### Calculated Debye temperature, elastic constant C13, density and elastic constant C12 in crystals of four elements

Here 17 crystals of four elements are listed with Debye temperature, elastic constant C13, density and elastic constant C12. These values were calculated in MACE with MACE-MPA-0.

| crystal | elastic Debye temperature (K) | C13 (GPa) | density (g/cm³) | C12 (GPa) |
|---|---|---|---|---|
| Nb3CrMoN5 (P3m1) | 635 | 197.70 | 8.0 | 220.7 |
| Zr4HfCN4 (R-3m) | 607 | 175.28 | 8.3 | 159.5 |
| TiAlMoC (P6_3mc) | 603 | 120.89 | 5.7 | 138.7 |
| NaLiNi4O6 (P-3m1) | 537 | 74.34 | 5.2 | 120.0 |
| HfNbCrN3 (P3m1) | 512 | 193.13 | 9.9 | 209.1 |
| Ba2ScTaO6 (P4/mmm) | 494 | 81.45 | 6.8 | 90.6 |
| InFe2Co4Si (R-3m) | 449 | 122.64 | 8.3 | 137.0 |
| WMoSiC (P3m1) | 409 | 187.14 | 10.6 | 159.0 |
| Co2NiRuSi8 (R3m) | 398 | 138.51 | 5.1 | 138.2 |
| Al6As3P2N (P31m) | 398 | 56.78 | 3.3 | 68.2 |
| MgHf2ZnO6 (R3) | 390 | 84.17 | 7.6 | 132.5 |
| HfNbSiC (R3m) | 373 | 119.16 | 8.6 | 110.0 |
| ZrTaSiN (R3m) | 295 | 115.24 | 8.9 | 129.3 |
| Mg6TeSe3S2 (P3m1) | 264 | 32.01 | 3.0 | 38.7 |
| Zn4TeSe2S (P3m1) | 246 | 31.16 | 5.0 | 41.1 |
| CsScPBr (R3m) | 210 | 14.99 | 3.9 | 28.5 |
| Hg4Te2SeS (P3m1) | 142 | 23.78 | 7.3 | 32.9 |

A higher density mostly goes with a higher elastic constant C13. This is a tendency, not a strict rule. Compare MgHf2ZnO6 with Co2NiRuSi8. The density of MgHf2ZnO6 is higher: 7.6 g/cm³ against 5.1 g/cm³. The elastic constant C13 of MgHf2ZnO6 is lower: 84.17 GPa against 138.51 GPa. The comparison of ZrTaSiN with Nb3CrMoN5 gives one more exception. The density is 8.9 g/cm³ for ZrTaSiN and 8.0 g/cm³ for Nb3CrMoN5, so ZrTaSiN has the higher value. The elastic constant C13 is 115.24 GPa for ZrTaSiN and 197.70 GPa for Nb3CrMoN5, which makes it lower for ZrTaSiN.